**Crystals of space group Cmcm: formation energies**

The following table gathers 10 crystals of space group Cmcm, together with their formation energies as calculated at the PBE level in VASP. Only the mean atomic mass stands apart here, as it is obtained from the formula and not from the calculations.

<table>
<tr><th>crystal</th><th>formation energy (eV/atom)</th><th>mean atomic mass (u)</th></tr>
<tr><td>SrLaNiO4</td><td>-2.37</td><td>49.9</td></tr>
<tr><td>Ho3Fe2Si3</td><td>-0.68</td><td>86.3</td></tr>
<tr><td>NdMn2BP</td><td>-0.51</td><td>59.2</td></tr>
<tr><td>TmFe6Si6</td><td>-0.49</td><td>51.7</td></tr>
<tr><td>Zr2CoGe3Sn</td><td>-0.42</td><td>82.6</td></tr>
<tr><td>CrCo2SiB</td><td>-0.15</td><td>41.8</td></tr>
<tr><td>ZrPbH3</td><td>-0.10</td><td>60.3</td></tr>
<tr><td>Nd5MgMn2Al2</td><td>-0.03</td><td>90.9</td></tr>
<tr><td>Cr2Co5Ge5</td><td>0.02</td><td>63.5</td></tr>
<tr><td>NiMo3C3</td><td>0.20</td><td>54.7</td></tr>
</table>

For this set of crystals, the mean atomic mass neither rises nor falls in any recognisable way with the formation energy. Of all the crystals here, NiMo3C3 has the highest formation energy (0.20 eV/atom), while SrLaNiO4 has the lowest (-2.37 eV/atom).